A table of mean nearest-neighbour distance and density for crystals that contain gold

The following table collects mean nearest-neighbour distance and density for 11 crystals that contain gold. These are calculated values, obtained with SevenNet-l3i5 using SevenNet.

```
crystal      structure  mean nearest-neighbour distance (Å)  density (g/cm³)
AgAu3Pd2          C2/m                               2.8796             14.7
LuZrAuPt3           Cm                               2.8457             15.6
AuPt           WC type                               2.8419             19.3
AuPd3       Cu3Au type                               2.8319             13.3
CuAuHg2Si2        F222                               2.6994             10.8
Ga2Cu9Au          P3m1                               2.5670              9.5
Ni2AuSn          P-6m2                               2.5251             10.6
Hf2InAuO6       P4/mmm                               2.2005              9.4
GaAuSO            P3m1                               2.1908              7.8
TlAu7O4           C2/m                               2.0850             12.0
LiSc2AuO4         C2/m                               1.9961              5.4
```

If we compare the density with the mean nearest-neighbour distance, we see a general tendency for a higher density to come with a larger mean nearest-neighbour distance. The tendency is not without exceptions. Compare TlAu7O4 with Ga2Cu9Au: the density of TlAu7O4, 12.0 g/cm³, is higher than the 9.5 g/cm³ of Ga2Cu9Au, and yet the mean nearest-neighbour distance of TlAu7O4, 2.0850 Å, is smaller than that of Ga2Cu9Au, 2.5670 Å. Likewise, AuPt has a higher density than AgAu3Pd2 (19.3 g/cm³ and 14.7 g/cm³), and still its mean nearest-neighbour distance is smaller, at 2.8419 Å for AuPt and 2.8796 Å for AgAu3Pd2. Among the crystals in the table, AgAu3Pd2 has the largest mean nearest-neighbour distance (2.8796 Å), and LiSc2AuO4 has the smallest mean nearest-neighbour distance (1.9961 Å).

It should be kept in mind that these calculations say nothing about whether every crystal here can be made. Some are known only as calculated structures.